## Calculated band gap and shortest interatomic distance for a set of crystals with the chalcopyrite structure

Listed below are 10 crystals with the chalcopyrite structure together with their band gap and shortest interatomic distance. These quantities were computed with PBEsol, and the calculations were run in the unnamed code.

```
crystal,band gap (eV),shortest distance (Å)
AgInTe2,0.08,2.75
InAgSe2,0.08,2.61
ZnSnAs2,0.00,2.45
ZnGeAs2,0.16,2.44
GaAgSe2,0.23,2.43
ZnGeP2,1.07,2.33
AgGaS2,0.93,2.29
CdSiP2,1.24,2.25
ZnSiP2,1.16,2.25
AlBN2,2.69,1.60
```

- A larger band gap is, for the most part, accompanied by a smaller shortest interatomic distance.
- One deviation concerns AgInTe2 and ZnSnAs2. The band gap is larger for AgInTe2, at 0.08 eV against 0.00 eV, but the shortest interatomic distance of AgInTe2, 2.75 Å, is larger than that of ZnSnAs2, 2.45 Å.
- A comparison of averages gives a mean shortest interatomic distance of 2.52 Å for the 4 crystals that contain silver, against 2.22 Å for all other entries.
- The shortest interatomic distance ranges from 1.60 Å for AlBN2 to 2.75 Å for AgInTe2.